# Computed effective electron mass and band gap of crystals that contain gallium

This data set holds 9 crystals that contain gallium with their effective electron mass and band gap, all calculated with LDA using GPAW. Relaxed structures were taken from prior PBE calculations.

```
crystal	structure	electron mass (mₑ)	band gap (eV)
TaGaO4	Cmc2_1	0.7	2.303
Sc2AlGaO6	R3	0.6	4.385
LiGaO2	P4_12_12	0.4	3.108
GaInB2N4	Pm	0.4	1.806
YAl3Ga2N6	Cm	0.3	2.478
Ga2O3	C2/m	0.2	1.860
AlGaInN3	P3m1	0.1	0.767
ScAlGa6In4N12	Cm	0.1	0.644
AlGaIn2S6	R3	0.1	0.468
```

- The largest band gap in the table belonged to Sc2AlGaO6 (4.385 eV), the smallest to AlGaIn2S6 (0.468 eV).
- In most pairs of crystals, the one with the larger band gap also had the larger effective electron mass.
- LiGaO2 and TaGaO4 did not fit this. The band gap of LiGaO2 was larger (3.108 eV against 2.303 eV), but its effective electron mass, 0.4 mₑ, was smaller than the 0.7 mₑ of TaGaO4.
- Averaged over the 4 crystals that contain indium, the band gap was 0.921 eV. For the remaining crystals the mean was 2.827 eV.

The band gaps here were computed with LDA, which usually gives smaller values than measurement.